For 11 crystals of space group P-31m, the mean nearest-neighbour distance, lattice parameter c and formation energy given below were calculated with PBE in the unnamed code.

| crystal | mean nearest-neighbour distance (Å) | c (Å) | formation energy (eV/atom) |
|---|---|---|---|
| TiNb2Mn3P6 | 2.39 | 5.9889 | -0.779 |
| HfNb5N6 | 2.25 | 5.8533 | -1.021 |
| Ti2NbMn3P6 | 2.40 | 5.8493 | -0.807 |
| ZrW5N6 | 2.20 | 5.8216 | -0.374 |
| HfW5N6 | 2.20 | 5.8204 | -0.368 |
| TiW5N6 | 2.18 | 5.7423 | -0.429 |
| BaNb2O6 | 2.08 | 5.7197 | -2.870 |
| CaSb2O6 | 2.07 | 5.1103 | -1.846 |
| Ta2N | 2.16 | 4.9568 | -0.906 |
| Cu2SnF6 | 2.12 | 4.9381 | -1.755 |
| Ta2C | 2.19 | 4.9316 | -0.612 |

Ordered by lattice parameter c, the crystals fall roughly into the same order of mean nearest-neighbour distance. Compared with Ta2C, BaNb2O6 has a larger lattice parameter c (5.7197 Å against 4.9316 Å) but a smaller mean nearest-neighbour distance (2.08 Å against 2.19 Å), contrary to the trend. The mean nearest-neighbour distance ranges from 2.07 Å for CaSb2O6 to 2.40 Å for Ti2NbMn3P6.